Sheets that contain tin: calculated electron affinity, minimum direct gap and ionisation energy

For 16 sheets that contain tin we calculated the electron affinity, minimum direct gap and ionisation energy with LDA, using GPAW 26.7.0, and the results are collected in the table below. All structures were relaxed with r2SCAN+D3(BJ) before these calculations.

```
crystal             form  electron affinity (eV)  minimum direct gap (eV)  ionisation energy (eV)
SnF4            4 layers                     7.6                      3.5                    11.0
BaSnF4          2 layers                     2.5                      3.4                     5.8
SnO             3 layers                     4.0                      1.8                     4.6
Pt2SnSe4S2  single layer                     4.6                      1.7                     6.2
PtSnS4      single layer                     5.2                      1.6                     6.3
PtSnSe2S2   single layer                     5.0                      1.4                     6.1
ZrHfSn2S8       2 layers                     5.7                      1.4                     6.8
HfSn2S6     single layer                     5.9                      1.3                     6.7
ZrSn3S8     single layer                     6.2                      1.1                     6.8
HfSnS4      single layer                     6.5                      0.8                     6.7
HfSn2Se5S       2 layers                     5.8                      0.7                     6.0
Sn3Se4S2        2 layers                     5.6                      0.7                     6.3
GeSnSe4     single layer                     5.6                      0.4                     5.8
TiSn3SeS7   single layer                     6.2                      0.4                     6.6
GeSn2Se6    single layer                     5.5                      0.4                     5.9
ZrSn3Se8        2 layers                     6.0                      0.2                     6.1
```

Of all the crystals listed, SnF4 has the largest electron affinity (7.6 eV) and BaSnF4 the smallest (2.5 eV). There is a general tendency for the ionisation energy to be higher where the electron affinity is larger. HfSn2Se5S and PtSnS4 go against this tendency: with an electron affinity of 5.8 eV, HfSn2Se5S exceeds PtSnS4 (5.2 eV) in this respect, yet its ionisation energy, 6.0 eV, is lower than that of PtSnS4, 6.3 eV.